Each row of the table is one of 11 films with (0001) faces. The columns give the mean nearest-neighbour distance and work function from r2SCAN calculations. VASP was used for all of them.

```
crystal      crystal structure                     film  mean nearest-neighbour distance (Å)  work function (eV)
B(0001)                   R-3m                    8.3 Å                                1.714               4.917
Ni3S2(0001)                R32                    9.3 Å                                2.209               5.363
CrSi2(0001)             P6_422                    6.3 Å                                2.401               4.170
GaAs(0001)                R-3m                   13.3 Å                                2.448               4.127
NbMo3(0001)               R-3m                    3.7 Å                                2.461               3.813
WSi2(0001)              P6_222                    4.4 Å                                2.528               4.374
LiAu(0001)                   –  10 Å, Au at the surface                                2.593               4.409
Ir3W(0001)            P6_3/mmc                    8.8 Å                                2.635               5.376
Te(0001)                P3_121                    8.0 Å                                2.673               4.695
LuAl3(0001)           P6_3/mmc                    9.2 Å                                2.821               4.038
Ag(0001)                   hcp                    9.5 Å                                2.893               4.454
```

The work function does not follow the mean nearest-neighbour distance in any clear way. Neither rises nor falls with the other. For LiAu(0001) and Ir3W(0001), the mean nearest-neighbour distance nearly matches, at 2.593 Å and 2.635 Å. The work function clearly does not, at 4.409 eV and 5.376 eV.